Calculated mean nearest-neighbour distance, elastic constant C33 and maximum zone-centre phonon frequency without LO shift for crystals of four elements

The table below lists mean nearest-neighbour distance, elastic constant C33 and maximum zone-centre phonon frequency without LO shift for 17 crystals of four elements, all calculated with rigid-ion Morse in LAMMPS.

| crystal | mean nearest-neighbour distance (Å) | C33 (GPa) | max. phonon at Γ, no LO shift (cm⁻¹) |
|---|---|---|---|
| Mg4SiGeO8 (P3m1) | 1.7793 | 311.91 | 886.68 |
| Mg2ZrTiO6 (P4/mmm) | 2.0921 | 372.56 | 1073.48 |
| CaSc2ZrO6 (R3) | 2.1042 | 238.00 | 765.57 |
| Sr2ZrSnO6 (P4mm) | 2.2140 | 338.84 | 917.79 |
| Sr2CaTi2O7 (I4mm) | 2.0877 | 225.23 | 708.92 |
| BaCaTiO4 (I4mm) | 2.1305 | 173.88 | 688.76 |
| Mg2TiSiO6 (R3) | 1.8477 | 299.05 | 857.14 |
| Sr3TiSnO7 (I4mm) | 2.1343 | 220.90 | 786.01 |
| BaZrFe2O6 (R3) | 2.0489 | 214.65 | 809.89 |
| Sr2ZrSnO6 (P4/m) | 2.1781 | 356.03 | 885.39 |
| Mg3ZnGe2O8 (R-3m) | 1.8401 | 316.72 | 880.77 |
| Sr3ZrTi2O9 (P4/mmm) | 2.1367 | 312.71 | 1021.15 |
| BaTiAl2O6 (P4/mmm) | 2.0156 | 298.84 | 855.52 |
| BaSrTiO4 (I4mm) | 2.1627 | 181.48 | 655.97 |
| SiGeSn2O8 (I-4) | 1.7523 | 161.37 | 884.37 |
| Ca2ZrSnO6 (P4/mmm) | 2.1895 | 378.16 | 978.75 |
| Sr2Li2Mg2O5 (P-3m1) | 2.2114 | 207.08 | 729.61 |

Sorting by maximum zone-centre phonon frequency without LO shift mostly sorts by elastic constant C33 as well: crystals with a higher maximum zone-centre phonon frequency without LO shift generally show a higher elastic constant C33. SiGeSn2O8 and CaSc2ZrO6 are a case where it does not hold. SiGeSn2O8 has 884.37 cm⁻¹ for maximum zone-centre phonon frequency without LO shift and CaSc2ZrO6 has 765.57 cm⁻¹, yet the elastic constant C33 of SiGeSn2O8 is lower, at 161.37 GPa against 238.00 GPa. The highest elastic constant C33 in the table belongs to Ca2ZrSnO6, at 378.16 GPa, and the lowest to SiGeSn2O8, at 161.37 GPa.